Table of effective hole mass and band gap for crystals that contain lithium

Elk was used with PBE to calculate effective hole mass and band gap. The calculations cover 11 crystals that contain lithium. The table below gives the results. Before these calculations, the structures had been relaxed with PBEsol. The mean atomic mass is not a calculated result. It follows directly from the chemical formula.

```
crystal               hole mass (mₑ)  band gap (eV)  mean atomic mass (u)
Li3Bi (Fm-3m)                   0.21          0.378                    57
Li3Sb (Fm-3m)                   0.28          0.722                    36
LiAgS (half-Heusler)            0.30          0.560                    49
Li2Te (antifluorite)            0.46          2.466                    47
BaLi2Se2 (I4/mmm)               0.56          1.644                    62
Li2Se (antifluorite)            0.57          2.954                    31
Li3P (P6_3/mmc)                 0.66          0.678                    13
LiSbS2 (P-3m1)                  0.68          1.008                    48
Li2S (antifluorite)             0.72          3.373                    15
LiI (rock salt)                 0.77          4.362                    67
Na3LiH4 (Pm-3m)                 1.02          3.586                    10
```

For Na3LiH4, the effective hole mass is 1.02 mₑ. No other crystal in the table reaches this value. At the other end, Li3Bi has the smallest effective hole mass, 0.21 mₑ. As a rule, the effective hole mass is larger in crystals whose band gap is larger. Li2Te and Li3P are an example of an exception. Although the band gap of Li2Te is larger, at 2.466 eV against 0.678 eV, its effective hole mass is smaller, at 0.46 mₑ against 0.66 mₑ. The series Li2S 0.72 mₑ, Li2Se 0.57 mₑ, Li2Te 0.46 mₑ replaces one element by the next one down its group. Each step lowers the effective hole mass. Band gaps calculated with PBE are usually smaller than measured ones.